The band gaps of crystals that contain indium from calculation

This table holds calculated band gaps for 9 crystals that contain indium. The calculations used optB86b-vdW and were run in VASP. The geometries come from a prior relaxation carried out with HSE06. The mean atomic mass column is derived from the formulas, not from the calculations.

\begin{tabular}{lrrr}
\hline
crystal & structure & band gap (eV) & mean atomic mass (u) \\
\hline
ScInO3 & Pmn2\_1 & 2.42 & 41.55 \\
Y3Sc2InN6 & C2/m & 0.68 & 46.29 \\
InCuO2 & R-3m & 0.47 & 52.59 \\
InP & wurtzite & 0.59 & 72.90 \\
MgInAgSe3 & Cm & 0.21 & 80.65 \\
CaInAgSe3 & Cm & 0.37 & 83.28 \\
GaInCuAgSe4 & I-4 & 0.00 & 83.98 \\
InCoAgSe3 & Cm & 0.00 & 86.42 \\
ZnInAsTe & R3m & 0.15 & 95.68 \\
\hline
\end{tabular}

The mean atomic mass and the band gap tend to move in opposite directions in this set. The tendency does not hold for ZnInAsTe and GaInCuAgSe4. With 95.68 u against 83.98 u, ZnInAsTe has the higher mean atomic mass, but its band gap, 0.15 eV, is larger than that of GaInCuAgSe4, 0.00 eV. The 4 crystals that contain selenium have a mean band gap of 0.14 eV, the others a mean of 0.86 eV.

Whether each of these crystals can actually be made is not something these calculations show, and some exist only on paper.